We calculated the mean nearest-neighbour distance, surface energy and net spin moment per atom of 6 films that contain fluorine with PBEsol in VASP 6.6.1. The results are collected in the table.

| crystal | crystal structure | film | mean nearest-neighbour distance (Å) | surface energy (J/m²) | net moment per atom (μB) |
|---|---|---|---|---|---|
| Na2CuF4(010) | P2_1/c | 4.6 Å | 1.99 | 0.3 | 0.14 |
| TiInF4(110) | P-43m | 7.2 Å | 1.94 | 0.0 | 0.17 |
| TiOF(0001) | R-3m | 5.8 Å | 2.08 | 0.2 | 0.33 |
| CdCoF4(010) | Cmmm | 13.9 Å | 2.06 | 0.4 | 0.50 |
| MgFeF4(100) | Cmmm | 13.4 Å | 1.98 | 0.5 | 0.67 |
| EuF2(111) | fluorite | 13.3 Å | 2.46 | 0.4 | 2.33 |

EuF2(111) shows the largest net spin moment per atom in the table, 2.33 μB, while Na2CuF4(010) shows the smallest, 0.14 μB. Crystals with a larger net spin moment per atom mostly have a higher surface energy as well. TiInF4(110) does not follow this tendency: its net spin moment per atom is larger than that of Na2CuF4(010) (0.17 μB compared with 0.14 μB), yet its surface energy is lower (0.0 J/m² compared with 0.3 J/m²).